# Calculated density of states near the Fermi level, change in volume per atom, distance to the site's neighbours and substitution energy of point defects in crystals that contain hafnium

Below are 16 point defects in crystals that contain hafnium with their density of states near the Fermi level, change in volume per atom, distance to the site's neighbours and substitution energy. All values were calculated with PBEsol in the unnamed plane-wave code.

```
crystal	crystal structure	defect	DOS within 0.4 eV of the Fermi level (states/eV per atom)	change in volume (%)	mean distance to neighbours (Å)	substitution energy (eV)
Hf3Si2	P4/mbm	Sn-doped, cell of 30 atoms	0.653	1.9	2.8193	1.59
HfNi2Si2	I4/mmm	Zn-doped, cell of 25 atoms	0.597	0.6	2.3235	1.69
Hf2Cu	I4/mmm	Co-doped, −0.8% biaxial strain in the (001) plane, cell of 27 atoms	0.589	-0.7	2.8887	-0.26
Hf2Ti5NbSi8	Pmm2	Na-doped, cell of 32 atoms	0.586	0.5	2.9198	2.40
HfCo4Ge6	I-42m	Sb-doped, cell of 33 atoms	0.552	1.7	2.3994	1.10
Hf2V2SiGe	P4mm	Zr-doped, cell of 24 atoms	0.495	2.5	2.6700	0.46
Hf8CN4	R-3m	Zr-doped, cell of 52 atoms	0.425	0.1	2.2615	-0.11
ZrHf2NbN4	Cmmm	F-doped, cell of 32 atoms	0.349	1.1	2.4142	0.93
HfTi3Si8	C222	As-doped, cell of 36 atoms	0.340	0.4	2.7060	-0.03
Hf2Ti4C3N3	Cm	Si-doped, cell of 24 atoms	0.320	4.5	2.3321	3.29
Hf2CN	P-3m1	Bi-doped, cell of 36 atoms	0.306	2.2	2.4532	7.01
Hf3Ti3C2N4	Cm	Zr-doped, cell of 36 atoms	0.296	1.3	2.2436	-0.05
Hf4InN3	P6_3/mmc	O-doped, cell of 48 atoms	0.280	0.1	2.2802	-0.57
Hf5C2N3	R-3m	O-doped, cell of 30 atoms	0.245	-0.4	2.3461	-3.31
Hf2SiGeTe2	P-4m2	Ta-doped, cell of 24 atoms	0.244	1.9	2.7911	1.32
HfWN2	P-6m2	Cr-doped, cell of 36 atoms	0.239	-1.0	2.1363	0.41
```

The table suggests that the substitution energy tends to be higher in crystals whose change in volume per atom is larger, at least as a rule. Zr-doped Hf2V2SiGe goes against this: its change in volume per atom is larger than that of Na-doped Hf2Ti5NbSi8 (2.5 % against 0.5 %), yet its substitution energy is lower (0.46 eV against 2.40 eV). The change in volume per atom ranges from -1.0 % for Cr-doped HfWN2 up to 4.5 % for Si-doped Hf2Ti4C3N3.

These are neutral defects, and the energies are for atoms swapped with the pure elements.